Work function and density of states near the Fermi level for films with (001) faces

This table collects calculated work function and density of states near the Fermi level for 10 films with (001) faces, obtained with LDA as implemented in VASP. The crystal structures were relaxed with r2SCAN before these calculations.

```
crystal       crystal structure    film  work function (eV)  DOS within 0.2 eV of the Fermi level (states/eV per atom)
Mo(001)                     bcc   9.4 Å                 4.2                                                       1.04
IrW(001)                   Pmma   4.8 Å                 5.4                                                       0.96
WMo(001)                   Imma   4.4 Å                 4.8                                                       0.88
PaC2(001)                I4/mmm   9.1 Å                 4.7                                                       0.84
TiSiGe(001)                P2/c   8.4 Å                 4.5                                                       0.71
YS(001)               rock salt  10.9 Å                 2.8                                                       0.52
RuO2(001)                rutile   7.7 Å                 4.8                                                       0.51
Sr2CrO4(001)             I4/mmm   6.3 Å                 2.8                                                       0.44
ZrN(001)              rock salt  11.4 Å                 2.7                                                       0.35
Ba2PdO3(001)               Immm   6.6 Å                 2.6                                                       0.18
```

At 1.04 states/eV per atom, the density of states near the Fermi level of Mo(001) is the highest in the table, while Ba2PdO3(001) has the lowest, 0.18 states/eV per atom. On the whole, the density of states near the Fermi level follows the work function, with a larger work function usually accompanied by a higher density of states near the Fermi level. This does not hold for RuO2(001) and Mo(001). The work function of RuO2(001) is larger (4.8 eV against 4.2 eV), while its density of states near the Fermi level is lower (0.51 states/eV per atom against 1.04 states/eV per atom). Averaged over the 3 crystals that contain oxygen, the density of states near the Fermi level is 0.38 states/eV per atom, compared with 0.76 states/eV per atom for the rest.